# Calculated mean nearest-neighbour distance, effective hole mass, density and minimum direct gap of crystals of space group Amm2

The table lists the mean nearest-neighbour distance, effective hole mass, density and minimum direct gap of 11 crystals of space group Amm2. The values were calculated with r2SCAN in VASP 6.6.1.

```
crystal      mean nearest-neighbour distance (Å)  hole mass (mₑ)  density (g/cm³)  minimum direct gap (eV)
ZrHfGe2O6                                   1.94           0.804             6.08                    3.378
ScTaPb2O6                                   2.04           0.616             8.81                    3.321
ZrSiPb2O6                                   1.92           0.502             7.78                    2.787
ZrTiGe2O6                                   1.90           0.776             4.74                    2.743
ZrSiSn2O6                                   1.87           0.480             5.63                    2.388
Sc3Al2GaN6                                  1.97           0.419             3.99                    2.152
ZrSi3C4                                     1.92           1.263             3.92                    1.970
Sc3Al2BN6                                   1.85           0.409             3.50                    1.547
Al3BP4                                      2.18           0.340             2.46                    1.291
MgZn2CdO4                                   1.99           0.675             5.10                    1.152
Al2Ga2SbAs3                                 2.48           0.172             4.60                    0.477
```

- The minimum direct gap of ZrHfGe2O6 is 3.378 eV. This is the largest value in the table. The minimum direct gap of Al2Ga2SbAs3 is the smallest, at 0.477 eV.
- The table shows a tendency. The larger the minimum direct gap, the higher the density, in most cases.
- The tendency does not hold for Sc3Al2GaN6 and MgZn2CdO4. The minimum direct gap of Sc3Al2GaN6 is larger: 2.152 eV against 1.152 eV. But its density is lower: 3.99 g/cm³ against 5.10 g/cm³.
- An additional exception involves Sc3Al2BN6 and Al2Ga2SbAs3. Sc3Al2BN6 has a larger minimum direct gap, with 1.547 eV against 0.477 eV for Al2Ga2SbAs3. Its density of 3.50 g/cm³ is nevertheless lower than the 4.60 g/cm³ of Al2Ga2SbAs3.
- The 4 crystals that contain aluminium have a mean minimum direct gap of 1.367 eV. The others have a mean of 2.534 eV.